Below you will find 12 crystals that contain palladium, each with its mean nearest-neighbour distance and density of states near the Fermi level as calculated in SIESTA with vdW-DF-C09.

```
crystal,mean nearest-neighbour distance (Å),DOS within 0.2 eV of the Fermi level (states/eV per atom)
PdPt (P4/mmm),2.75,1.79
LaPd5 (P6/mmm),2.73,0.81
PdPb2 (I4/mmm),2.97,0.59
PdP2 (I4/mmm),2.53,0.52
PdTe (NiAs type),2.80,0.50
NiPdTe4 (P2/m),2.62,0.49
PdSb (NiAs type),2.76,0.46
In8AuPd (C222),2.79,0.44
Pd2BC2 (I4/mmm),1.73,0.41
PdSn4 (Ccce),2.81,0.41
NiAg2PdSn4 (P-3m1),2.68,0.41
AuPdSn8 (C222),2.82,0.40
```

The density of states near the Fermi level is highest for PdPt (1.79 states/eV per atom) and lowest for AuPdSn8 (0.40 states/eV per atom). Knowing the density of states near the Fermi level of a crystal here tells you little about its mean nearest-neighbour distance.